## Calculated density and volume per atom for crystals of space group P-6

We calculated density and volume per atom for 11 crystals of space group P-6. The runs used PET-OMat-S+D3(BJ) in UPET 0.3.1. Results are in the table. The mean atomic mass is not a calculated result. It follows from the formula.

```json
[
  {"crystal": "Si3Ge3N8", "density (g/cm³)": 4.306, "volume per atom (Å³)": 11.4, "mean atomic mass (u)": 29.59},
  {"crystal": "Ti3Si3N8", "density (g/cm³)": 3.336, "volume per atom (Å³)": 12.1, "mean atomic mass (u)": 24.28},
  {"crystal": "Si4PbC7", "density (g/cm³)": 4.297, "volume per atom (Å³)": 13.0, "mean atomic mass (u)": 33.63},
  {"crystal": "Hf3Si3N8", "density (g/cm³)": 6.479, "volume per atom (Å³)": 13.4, "mean atomic mass (u)": 52.27},
  {"crystal": "Zr3Si3N8", "density (g/cm³)": 4.142, "volume per atom (Å³)": 13.5, "mean atomic mass (u)": 33.57},
  {"crystal": "Ge3Sn3N8", "density (g/cm³)": 5.726, "volume per atom (Å³)": 14.2, "mean atomic mass (u)": 49.01},
  {"crystal": "Hf3Ge3N8", "density (g/cm³)": 7.003, "volume per atom (Å³)": 14.7, "mean atomic mass (u)": 61.82},
  {"crystal": "V3In3N8", "density (g/cm³)": 4.884, "volume per atom (Å³)": 14.8, "mean atomic mass (u)": 43.52},
  {"crystal": "Sr6AlInN6", "density (g/cm³)": 4.537, "volume per atom (Å³)": 19.6, "mean atomic mass (u)": 53.68},
  {"crystal": "Ca3Ag3As2P", "density (g/cm³)": 5.707, "volume per atom (Å³)": 20.2, "mean atomic mass (u)": 69.41},
  {"crystal": "LaYCl6", "density (g/cm³)": 3.712, "volume per atom (Å³)": 24.6, "mean atomic mass (u)": 55.06}
]
```

The trend is positive. Crystals whose volume per atom is larger usually show a higher mean atomic mass. V3In3N8 and Hf3Si3N8 go against this. V3In3N8 has the larger volume per atom (14.8 Å³ against 13.4 Å³), yet its mean atomic mass is lower: 43.52 u against 52.27 u. Sr6AlInN6 and Hf3Ge3N8 are another exception. Sr6AlInN6 has the larger volume per atom (19.6 Å³ against 14.7 Å³), but its mean atomic mass is lower (53.68 u against 61.82 u). The volume per atom neither rises nor falls all the way down the group: Ti3Si3N8 12.1 Å³, Zr3Si3N8 13.5 Å³, Hf3Si3N8 13.4 Å³. The volume per atom of LaYCl6 is the largest in the set (24.6 Å³). The volume per atom of Si3Ge3N8 is the smallest (11.4 Å³).